# Electron affinity and ionisation energy of films that contain carbon

Listed are 13 films that contain carbon and their electron affinity and ionisation energy. The calculations used PBE and were carried out in GPAW 26.7.0. Before these calculations, the structures had been relaxed with PBEsol.

```
crystal               crystal structure                    film  electron affinity (eV)  ionisation energy (eV)
CsCNO(100)                         Pnma                  11.7 Å                   1.407                   5.801
CaMgC2N4(010)                      C2/m                   6.9 Å                   1.663                   4.984
SnC(110)                    zinc blende         5.3 Å, H-capped                   2.217                   4.620
Si2CN4(100)                        Aea2                  11.0 Å                   2.703                   6.386
TiC(110)                    zinc blende                   8.3 Å                   3.332                   3.398
HfC(10-10)                       P6_3mc                   9.8 Å                   3.354                   3.389
Zn5Si5Se2C5S3(11-20)                  –  8 Å, Se at the surface                   3.885                   4.707
ScAlTeC(11-20)                      R3m                  15.2 Å                   4.018                   4.520
Ge2Sn3C(11-20)                     P3m1                   4.1 Å                   4.059                   4.494
Si3SnC4(11-20)                     P3m1                   6.4 Å                   4.228                   5.061
NbGaC2(11-20)                     P-3m1                   3.5 Å                   4.521                   4.623
Al2CO(11-20)                        R3m                   6.5 Å                   4.590                   4.958
Si5Ge4C(100)                       Imm2                   7.5 Å                   4.664                   4.691
```

The ionisation energy and the electron affinity show no clear relation in this table. Compare CaMgC2N4(010) and Al2CO(11-20). Their ionisation energies nearly match at 4.984 eV and 4.958 eV, while their electron affinities are 1.663 eV and 4.590 eV. The ionisation energy is highest for Si2CN4(100), at 6.386 eV, and lowest for HfC(10-10), at 3.389 eV. The mean ionisation energy is 5.724 eV for the 3 crystals that contain nitrogen and 4.446 eV for all others.